# The formation energy and mean nearest-neighbour distance of crystals of space group P3m1 that contain sulfur

The table collects the calculated formation energy and mean nearest-neighbour distance of 9 crystals of space group P3m1 that contain sulfur, obtained with PET-MAD-S 1.6+D3(BJ) as implemented in UPET 0.3.1. A note on the mass column. No calculation is needed for it. It comes from the chemical formula alone.

```
crystal      mean atomic mass (u)  formation energy (eV/atom)  mean nearest-neighbour distance (Å)
Ga3InSe3S                    74.1                       -0.69                                 2.47
In8Te2Se3S3                  94.2                       -0.63                                 2.65
Al4TeSe2S                    53.2                       -0.74                                 2.47
In8Se7S                      94.0                       -0.68                                 2.63
MgZnHg2S4                    77.4                       -0.80                                 2.43
ScAuSeS                      88.2                       -1.08                                 2.49
Ga4TeSe2S                    74.6                       -0.62                                 2.46
Al4Se3S                      47.1                       -0.86                                 2.41
In4TeSe2S                    97.1                       -0.62                                 2.67
```

- Which crystal has the largest mean nearest-neighbour distance? It is In4TeSe2S, at 2.67 Å. The smallest belongs to Al4Se3S, at 2.41 Å.
- Now compare mean atomic mass and mean nearest-neighbour distance. Crystals with a higher mean atomic mass mostly have a larger mean nearest-neighbour distance as well. This is a tendency, not a strict rule.
- Here is a case that breaks the rule. MgZnHg2S4 has a mean atomic mass of 77.4 u, Al4TeSe2S one of 53.2 u. So the mean atomic mass is higher for MgZnHg2S4. Its mean nearest-neighbour distance is 2.43 Å, though, and that is smaller than 2.47 Å for Al4TeSe2S.
- Here is a series: Al4TeSe2S 2.47 Å, Ga4TeSe2S 2.46 Å, In4TeSe2S 2.67 Å. Going down the group, the mean nearest-neighbour distance goes up at some steps and down at others.